Maximum zone-centre phonon frequency without LO shift, Poisson's ratio, elastic constant C12 and minimum optical phonon frequency computed for crystals that contain hafnium

The table below lists the maximum zone-centre phonon frequency without LO shift, Poisson's ratio, elastic constant C12 and minimum optical phonon frequency of 13 crystals that contain hafnium, all calculated with SevenNet-0 in SevenNet.

```
crystal               max. phonon at Γ, no LO shift (cm⁻¹)  Poisson's ratio  C12 (GPa)  min. optical phonon at Γ (cm⁻¹)
HfSi2C3 (P3m1)                                      835.35            0.367     140.44                            31.38
Ba2Hf3PbO9 (P4/mmm)                                 736.57            0.267      94.63                           -82.90
HfZnO3 (R3c)                                        729.24            0.326     150.54                            77.59
HfZn2SnO6 (R3)                                      685.57            0.325     144.55                            78.54
HfW2MoN2 (P4mm)                                     673.39            0.364     245.42                            78.69
Ba3Sc2HfO9 (P-3m1)                                  665.46            0.285      78.62                            80.20
Hf2Nb2C3 (I4/mmm)                                   663.89            0.315     119.72                           105.25
HfTa2Nb2C5 (R3m)                                    627.58            0.301     186.85                            73.46
Hf3WO8 (P-4m2)                                      613.47            0.356     210.29                            20.45
HfTi3CN3 (P4mm)                                     604.09            0.284     269.75                            99.34
Hf3AlC (Pm-3m)                                      390.65            0.344      75.35                            70.10
HfZnCu2S4 (I-42m)                                   365.24            0.379      66.03                            56.25
Hf2Co (antifluorite)                                106.68            0.461      99.94                            93.24
```

The highest elastic constant C12 in the table belongs to HfTi3CN3, at 269.75 GPa, while HfZnCu2S4 has the lowest, at 66.03 GPa. Sorting the crystals by minimum optical phonon frequency gives no clear ordering of the elastic constant C12. A similar minimum optical phonon frequency, 78.69 cm⁻¹ for HfW2MoN2 and 80.20 cm⁻¹ for Ba3Sc2HfO9, does not mean a similar elastic constant C12 here: the values are 245.42 GPa and 78.62 GPa. In the phonon table, negative frequencies stand for imaginary ones, and an imaginary frequency means that the structure is not stable in this form.